Listed are 12 silver-doped crystals with their change in volume per atom, maximum gap near the Fermi level and substitution energy, all calculated with PBEsol as implemented in GPAW.

| crystal | crystal structure | defect | change in volume (%) | max. gap near the Fermi level (eV) | substitution energy (eV) |
|---|---|---|---|---|---|
| Sr3CaSe4 | Pm-3m | Ag-doped, cell of 32 atoms | −1.91 | 1.8 | 5.4 |
| CdCu2SnTe4 | I-42m | Ag-doped, cell of 32 atoms | 1.30 | 0.3 | 0.1 |
| ZnHgS2 | P3m1 | Ag-doped, cell of 36 atoms | −1.02 | 0.2 | 0.6 |
| Mg4H7F | Amm2 | Ag-doped, cell of 24 atoms | 2.78 | 2.4 | 3.5 |
| Li2PtH4 | I4/mmm | Ag-doped, cell of 28 atoms | −0.11 | 0.8 | 2.8 |
| CsCdF3 | cubic perovskite | Ag-doped, cell of 35 atoms | −0.29 | 2.4 | 3.4 |
| LiBr | wurtzite | Ag-doped, cell of 36 atoms | 0.88 | 3.9 | 2.6 |
| ZnCd3Se4 | P-43m | Ag-doped, cell of 32 atoms | 0.69 | 0.5 | 1.8 |
| ZnCdTeSe | R3m | Ag-doped, cell of 28 atoms | 0.53 | 0.5 | 1.5 |
| Zn6TeSeS4 | R3 | Ag-doped, cell of 24 atoms | 0.84 | 1.4 | 1.9 |
| CsGeBr3 | R3m | Ag-doped, cell of 35 atoms | −2.87 | 1.4 | 0.9 |
| NaI | rock salt | Ag-doped, cell of 32 atoms | −1.36 | 2.8 | 2.4 |

Crystals with a higher substitution energy mostly have a larger maximum gap near the Fermi level as well, though not without exception. The tendency does not hold for Ag-doped Sr3CaSe4 and Ag-doped LiBr. With a higher substitution energy (5.4 eV against 2.6 eV), Ag-doped Sr3CaSe4 still has a smaller maximum gap near the Fermi level (1.8 eV against 3.9 eV). The comparison of Ag-doped Li2PtH4 with Ag-doped NaI gives one more exception. Although Ag-doped Li2PtH4 has the higher substitution energy of the two, 2.8 eV against 2.4 eV, its maximum gap near the Fermi level of 0.8 eV is smaller than the 2.8 eV found for Ag-doped NaI. All defects are in the neutral state. Their energies refer to exchange of atoms with the pure elements.